For 13 crystals that contain indium, the elastic constant C44, bulk modulus and maximum zone-centre phonon frequency without LO shift given below were obtained from MACE-MPA-0+D3(BJ) calculations performed in MACE 0.3.16.

| crystal | C44 (GPa) | bulk modulus (GPa) | max. phonon at Γ, no LO shift (cm⁻¹) |
|---|---|---|---|
| Y2Sc4InN7 (I4mm) | 140 | 184 | 621 |
| InPO4 (I4_1/amd) | 72 | 160 | 1001 |
| AlInP2 (P-4m2) | 53 | 92 | 411 |
| LaIn2AsO6 (P-3m1) | 51 | 119 | 571 |
| Sr2InSbO6 (P4/mmm) | 43 | 125 | 733 |
| ScInN2 (P3m1) | 42 | 117 | 519 |
| Al4InSb4P (I-4) | 35 | 59 | 377 |
| InAs (zinc blende) | 31 | 58 | 217 |
| AlInCdO4 (R3m) | 24 | 151 | 653 |
| Ga3In5Se8 (P3m1) | 10 | 31 | 275 |
| In2SeS (R3m) | 9 | 27 | 273 |
| InSe (P-6m2) | 9 | 27 | 223 |
| In2TeSe (P3m1) | 7 | 22 | 204 |

The bulk modulus of Y2Sc4InN7, 184 GPa, is the highest bulk modulus in the set. At the other end lies In2TeSe, with 22 GPa. The data show a tendency for the bulk modulus to be higher in crystals whose maximum zone-centre phonon frequency without LO shift is higher. Comparing Sr2InSbO6 with Y2Sc4InN7 gives a counterexample. The maximum zone-centre phonon frequency without LO shift of Sr2InSbO6 (733 cm⁻¹) exceeds that of Y2Sc4InN7 (621 cm⁻¹), while the bulk modulus of Sr2InSbO6 (125 GPa) is lower than that of Y2Sc4InN7 (184 GPa).